**The density of states near the Fermi level and Fermi velocity of crystals of three elements**

For 10 crystals of three elements, the following table gives the density of states near the Fermi level and Fermi velocity as calculated with MS2 in VASP 6.6.1. We use crystal structures that were relaxed beforehand with PBE. We take the mean atomic mass directly from the formula rather than from the calculations.

| crystal | DOS within 0.2 eV of the Fermi level (states/eV per atom) | mean atomic mass (u) | mean Fermi velocity (×10⁵ m/s) |
|---|---|---|---|
| TiTaSi2 (Immm) | 0.438 | 71.2 | 5.7 |
| Hg2SeS (R-3m) | 0.466 | 128.1 | 4.8 |
| ZrWN2 (R-3m) | 0.473 | 75.8 | 6.1 |
| NbCrN2 (P3m1) | 0.510 | 43.2 | 3.5 |
| MgIrAs2 (R3m) | 0.514 | 91.6 | 4.7 |
| MgPtAs2 (R3m) | 0.554 | 92.3 | 4.5 |
| Mn2FeIr (Heusler) | 0.597 | 89.5 | 3.9 |
| WMoN2 (P3m1) | 0.664 | 77.0 | 3.6 |
| NaDyS2 (R-3m) | 0.666 | 62.4 | 0.9 |
| AlCo2Ni (P-6m2) | 0.700 | 50.9 | 2.9 |

The Fermi velocity ranges from 0.9 ×10⁵ m/s for NaDyS2 to 6.1 ×10⁵ m/s for ZrWN2. The table shows a general tendency for the Fermi velocity to decrease as the density of states near the Fermi level increases, although not in every case. The tendency does not hold for MgPtAs2 and NbCrN2. With 0.554 states/eV per atom against 0.510 states/eV per atom, MgPtAs2 has the higher density of states near the Fermi level, yet its Fermi velocity is higher: 4.5 ×10⁵ m/s against 3.5 ×10⁵ m/s. The density of states near the Fermi level hardly separates WMoN2 (0.664 states/eV per atom) from NaDyS2 (0.666 states/eV per atom), yet their Fermi velocity does: 3.6 ×10⁵ m/s against 0.9 ×10⁵ m/s.